I ran MACE-MPA-0 calculations in MACE for 14 crystals of four elements, and the table gives the resulting elastic constant C12 and elastic constant C44.

```
crystal	structure	C12 (GPa)	C44 (GPa)
Ba2LaTi3O8	P4/mmm	126	71
Ba4Zr5PbO15	P4/mmm	87	70
Al5Ga2BN8	P3m1	634	31
Ba2CaHf3O9	P4/mmm	92	72
Co5Pt3SiGe3	P3m1	215	44
ScInC3N6	R3c	44	25
Li2TaAsO6	P4/m	112	86
LuYBiP	R3m	33	55
Mn3In2Ru3C2	P-4m2	106	72
Y2GaTlO6	R3	123	45
Y2GaInO6	R3	137	56
RbMg2AsSe	I-4m2	28	1
CaCoNiAs2	I-4m2	38	29
CoNiOsSi6	P3m1	146	39
```

The elastic constant C12 does not follow the elastic constant C44 in any recognisable pattern here. At the upper end of the elastic constant C44 values is Li2TaAsO6 with 86 GPa. At the lower end is RbMg2AsSe with 1 GPa. For the 6 crystals that contain oxygen, the elastic constant C44 averages 67 GPa. The remaining crystals average 37 GPa.